Calculated volume per atom, formation energy and band gap for 15 crystals that contain aluminium (PBE+D3(BJ), the unnamed code). The column of mean atomic mass was worked out from the formulae, not calculated.

```json
[
  {"crystal": "Al3B5As8", "structure": "P3m1", "mean atomic mass (u)": 45.90, "volume per atom (Å³)": 16.4, "formation energy (eV/atom)": 0.223, "band gap (eV)": 0.000},
  {"crystal": "Al2SeS", "structure": "P-6m2", "mean atomic mass (u)": 41.25, "volume per atom (Å³)": 23.0, "formation energy (eV/atom)": -0.781, "band gap (eV)": 1.198},
  {"crystal": "ScAlTe3", "structure": "P3m1", "mean atomic mass (u)": 90.95, "volume per atom (Å³)": 30.2, "formation energy (eV/atom)": -0.568, "band gap (eV)": 0.273},
  {"crystal": "AlB7N8", "structure": "P-6m2", "mean atomic mass (u)": 13.42, "volume per atom (Å³)": 9.9, "formation energy (eV/atom)": -0.837, "band gap (eV)": 2.462},
  {"crystal": "AlB5N6", "structure": "P-6m2", "mean atomic mass (u)": 13.76, "volume per atom (Å³)": 10.2, "formation energy (eV/atom)": -0.732, "band gap (eV)": 2.469},
  {"crystal": "Al3B5As8", "structure": "Pm", "mean atomic mass (u)": 45.90, "volume per atom (Å³)": 16.2, "formation energy (eV/atom)": 0.188, "band gap (eV)": 0.000},
  {"crystal": "Zr2AlPd3Cl2", "structure": "I-4m2", "mean atomic mass (u)": 74.95, "volume per atom (Å³)": 19.9, "formation energy (eV/atom)": -0.886, "band gap (eV)": 0.000},
  {"crystal": "AlCuTe2", "structure": "Amm2", "mean atomic mass (u)": 86.43, "volume per atom (Å³)": 24.0, "formation energy (eV/atom)": -0.057, "band gap (eV)": 0.000},
  {"crystal": "Al4Te3", "structure": "R-3m", "mean atomic mass (u)": 70.10, "volume per atom (Å³)": 23.5, "formation energy (eV/atom)": -0.095, "band gap (eV)": 0.000},
  {"crystal": "Al2GaTl3TeSe5", "structure": "Cm", "mean atomic mass (u)": 104.94, "volume per atom (Å³)": 28.4, "formation energy (eV/atom)": -0.382, "band gap (eV)": 0.436},
  {"crystal": "AlB3P2N2", "structure": "Imm2", "mean atomic mass (u)": 18.67, "volume per atom (Å³)": 14.0, "formation energy (eV/atom)": -0.209, "band gap (eV)": 1.016},
  {"crystal": "AlGaTeSe2", "structure": "R3m", "mean atomic mass (u)": 76.45, "volume per atom (Å³)": 22.9, "formation energy (eV/atom)": -0.461, "band gap (eV)": 0.000},
  {"crystal": "Ga3AlN4", "structure": "Imm2", "mean atomic mass (u)": 36.52, "volume per atom (Å³)": 13.1, "formation energy (eV/atom)": -0.352, "band gap (eV)": 1.451},
  {"crystal": "Al3B5Sb8", "structure": "Pm", "mean atomic mass (u)": 69.32, "volume per atom (Å³)": 21.2, "formation energy (eV/atom)": 0.420, "band gap (eV)": 0.000},
  {"crystal": "AlCl3", "structure": "C2/m", "mean atomic mass (u)": 33.33, "volume per atom (Å³)": 22.5, "formation energy (eV/atom)": -1.661, "band gap (eV)": 5.125}
]
```

On the whole, crystals with a higher mean atomic mass have a smaller band gap, though not without exception. Compare Al2GaTl3TeSe5 with Al3B5As8 (P3m1): Al2GaTl3TeSe5 has the higher mean atomic mass (104.94 u against 45.90 u) but the larger band gap (0.436 eV against 0.000 eV). ScAlTe3 and Al3B5As8 (Pm) also go against the trend. ScAlTe3 has the higher mean atomic mass (90.95 u against 45.90 u), yet its band gap is larger (0.273 eV against 0.000 eV).